Maximum atomic spin moment and maximum gap near the Fermi level of point defects in crystals that contain oxygen

In this example we look at 7 point defects in crystals that contain oxygen. For each of them the table gives the maximum atomic spin moment and maximum gap near the Fermi level, all calculated with LDA using GPAW. For these calculations we started from crystal structures that had been relaxed with rev-vdW-DF2.

```
crystal  crystal structure                                                              defect  max. spin moment of an atom (μB)  max. gap near the Fermi level (eV)
NiH2O2               P-3m1                  16.7% N, +0.75% biaxial strain in the (0001) plane                              1.30                               0.551
PbHClO                Pnma                                          Sb-doped, cell of 32 atoms                              0.30                               2.208
MoO3                P2_1/m                                                             16.7% N                              0.27                               0.762
Bi2SeO5               Aem2                                          Ge-doped, cell of 32 atoms                              0.21                               1.327
PbO                 P4/nmm                                          Ga-doped, cell of 32 atoms                              0.17                               1.163
ZnPb2O3               P4mm                                                              25% In                              0.17                               0.911
MgSnO3                 R3m  Al-doped, +2% biaxial strain in the (0001) plane, cell of 35 atoms                              0.11                               0.472
```

Of all the crystals listed, NiH2O2 with 16.7% N has the largest maximum atomic spin moment (1.30 μB) and Al-doped MgSnO3 the smallest (0.11 μB). If we compare the maximum gap near the Fermi level with the maximum atomic spin moment, no clear pattern appears in these data.